### Table of minimum direct gaps for crystals that contain phosphorus

The minimum direct gaps in this table come from mBEEF calculations in VASP and cover 9 crystals that contain phosphorus. Structure relaxation was done earlier with r2SCAN, and I kept those structures here. The mean atomic mass is not a calculated result. It follows from the formula.

| crystal | mean atomic mass (u) | minimum direct gap (eV) |
|---|---|---|
| Ga6Sb5P (Pmm2) | 88.18 | 0.19 |
| In4CdP4Se (R3m) | 77.46 | 0.99 |
| Al2In2As3P (Amm2) | 67.42 | 1.39 |
| LaZnPO (R-3m) | 62.82 | 1.58 |
| Al2In3P5 (I-4m2) | 55.33 | 1.85 |
| LaCdPO (R-3m) | 74.57 | 1.95 |
| LaMgPO (R-3m) | 52.55 | 2.68 |
| CaLaPO (R-3m) | 56.49 | 2.82 |
| CsP2H5O8 (P-1) | 20.49 | 6.55 |

Of all entries, CsP2H5O8 has the largest minimum direct gap, at 6.55 eV, and Ga6Sb5P has the smallest, at 0.19 eV. I see a general tendency for a higher mean atomic mass to go with a smaller minimum direct gap.

LaCdPO does not fit the trend. Compared with LaZnPO, its mean atomic mass is higher (74.57 u against 62.82 u), while its minimum direct gap is larger (1.95 eV against 1.58 eV). Mean minimum direct gap: 3.12 eV for the 5 crystals that contain oxygen, 1.10 eV for all others.